### Data on sheets that contain germanium: interlayer binding energy and band gap

The interlayer binding energy and band gap of the 10 sheets that contain germanium in the following table are calculated values, obtained with rev-vdW-DF2 as implemented in Quantum ESPRESSO 7.5.

| crystal | form | binding energy of the two layers (J/m²) | band gap (eV) |
|---|---|---|---|
| GeSe | turned 180°, Ge over Ge | 0.251 | 1.000 |
| Ge2Sb2S5 | turned 180°, S over S | 0.183 | 0.657 |
| GeC | parallel, C over Ge | 0.314 | 1.576 |
| GeBi2Te4 | parallel, Te over Te | 0.187 | 0.901 |
| GeBiSbS4 | parallel, S over S | 0.197 | 0.000 |
| HgGeSe2 | turned 180°, Se over a hollow | 0.367 | 0.000 |
| Sc2GeTe2Se2 | parallel, Se over Te | 0.183 | 0.000 |
| GeSb2Se4 | turned 180°, Se over a deeper Se | 0.319 | 0.000 |
| GeSb2S4 | turned 180°, S over a deeper S | 0.308 | 0.000 |
| GeIBr | turned 180°, I over I | 0.210 | 1.882 |

No consistent pattern links the band gap to the interlayer binding energy among the crystals listed. Averaged over the 4 entries that contain antimony, the band gap is 0.164 eV, compared with 0.893 eV for the rest.